### Calculated work function and density of states near the Fermi level for films with (010) faces

For 9 films with (010) faces, the work function and density of states near the Fermi level were calculated with PBEsol in CP2K and collected in the table below. Structural relaxation had been carried out earlier with a different method, PBE.

```
crystal         crystal structure    film  work function (eV)  DOS within 0.2 eV of the Fermi level (states/eV per atom)
ZrHf4N5(010)                 Immm   9.1 Å                2.18                                                      0.397
PdSe2(010)                   Pa-3  12.5 Å                5.06                                                      0.460
CoNiSi2(010)               Pmc2_1  11.6 Å                4.19                                                      0.504
HfMoP2(010)                  Imm2   8.6 Å                4.66                                                      0.541
NbWMoC3(010)                 Amm2   8.9 Å                4.24                                                      0.544
CoAgSi2(010)               Pmn2_1  19.5 Å                5.09                                                      0.578
Nb2AsP(010)                  Imm2   6.9 Å                4.78                                                      0.591
NbWSi2Ge2(010)               Amm2   7.0 Å                4.38                                                      0.699
ZrHfNiP(010)               P2_1/m   3.6 Å                3.72                                                      1.131
```

- The density of states near the Fermi level ranged from 0.397 states/eV per atom for ZrHf4N5(010) to 1.131 states/eV per atom for ZrHfNiP(010).
- In these data, the density of states near the Fermi level did not follow the work function in any recognisable way.
- The 3 crystals that contain phosphorus had a mean density of states near the Fermi level of 0.754 states/eV per atom, the others a mean of 0.530 states/eV per atom.